Below are degree of spin polarisation near the Fermi level, net spin moment per atom and density for 7 crystals that contain iron. All numbers come from PBEsol calculations run in VASP 6.6.1.

| crystal | structure | degree of spin polarisation (%) | net moment per atom (μB) | density (g/cm³) |
|---|---|---|---|---|
| FeRu | P4/nmm | 1.4 | 1.05 | 10.755 |
| MnFe5Co2NiPt | Pm | 20.9 | 1.93 | 10.214 |
| FeCo2Ni4Pd | P-4m2 | 70.2 | 1.10 | 9.666 |
| Fe3Pd | C2/m | 66.8 | 2.07 | 9.216 |
| GaFe | CsCl type | 72.9 | 0.34 | 8.965 |
| MnFe | Cmme | 44.3 | 1.42 | 8.612 |
| MnFe3N | Pm-3m | 13.2 | 1.91 | 7.439 |

No clear relation between degree of spin polarisation near the Fermi level and density shows up in this table. At 10.755 g/cm³, the density of FeRu is the highest in the set, while MnFe3N sits at the bottom with 7.439 g/cm³.